# The defect formation energy, outward shift of the neighbours, maximum gap near the Fermi level and maximum shift of a host atom of point defects in crystals that contain oxygen

Listed below are 12 point defects in crystals that contain oxygen together with their defect formation energy, outward shift of the neighbours, maximum gap near the Fermi level and maximum shift of a host atom, as calculated in the unnamed code at the PBEsol level.

| crystal | crystal structure | defect | defect formation energy (eV) | mean outward shift of neighbours (Å) | max. gap near the Fermi level (eV) | max. shift of a host atom (Å) |
|---|---|---|---|---|---|---|
| MgSb2O6 | P4_2/mnm | O vacancy (site 2 of 2), cell of 35 atoms | 3.735 | −0.013 | 0.540 | 0.090 |
| Zn3CdO4 | P3m1 | O vacancy (site 3 of 4), cell of 31 atoms | 1.882 | −0.153 | 0.867 | 0.287 |
| ScInCdO4 | R3m | Cd vacancy, cell of 48 atoms | 5.481 | 0.095 | 1.387 | 0.100 |
| CsIO3 | R3m | O vacancy, cell of 34 atoms | 1.848 | −0.134 | 1.632 | 0.189 |
| NaV3O8 | P2_1/m | O vacancy (site 6 of 8), cell of 47 atoms | 2.874 | 0.528 | 1.647 | 0.531 |
| MgTiO3 | C2/m | O vacancy (5-fold site), cell of 29 atoms | 6.030 | 0.063 | 2.182 | 0.098 |
| SiGe3O8 | C2/m | Ge-on-Si antisite, cell of 48 atoms | 3.053 | 0.076 | 2.217 | 0.085 |
| SnSiO4 | Cmmm | O vacancy (3-fold site), −1% biaxial strain in the (001) plane, cell of 23 atoms | 3.909 | 0.112 | 2.337 | 0.251 |
| AlGa2InO6 | R3 | In-on-Al antisite, cell of 40 atoms | 4.151 | 0.166 | 2.550 | 0.225 |
| YAlO3 | Imma | O vacancy (5-fold site), cell of 39 atoms | 6.557 | −0.005 | 2.593 | 0.043 |
| LaLuY2O6 | Pm | O vacancy (next to 2 La and 2 Y), cell of 29 atoms | 6.626 | 0.013 | 2.821 | 0.069 |
| Ba3MgTaNbO9 | P3m1 | Ba vacancy (site 1 of 3), cell of 29 atoms | 9.333 | 0.029 | 2.918 | 0.092 |

For the maximum gap near the Fermi level, the extremes are the Ba vacancy in Ba3MgTaNbO9 (2.918 eV) and the O vacancy in MgSb2O6 (0.540 eV), the former being the largest and the latter the smallest. There is a tendency, rather than a strict rule, for a larger maximum gap near the Fermi level to accompany a higher defect formation energy. Compare the Ge-on-Si antisite in SiGe3O8 with the Cd vacancy in ScInCdO4. The maximum gap near the Fermi level is 2.217 eV for the Ge-on-Si antisite in SiGe3O8 and 1.387 eV for the Cd vacancy in ScInCdO4, so the Ge-on-Si antisite in SiGe3O8 has the larger maximum gap near the Fermi level, but its defect formation energy is lower: 3.053 eV against 5.481 eV. The defects are neutral, and their energies refer to atoms exchanged with the pure elements.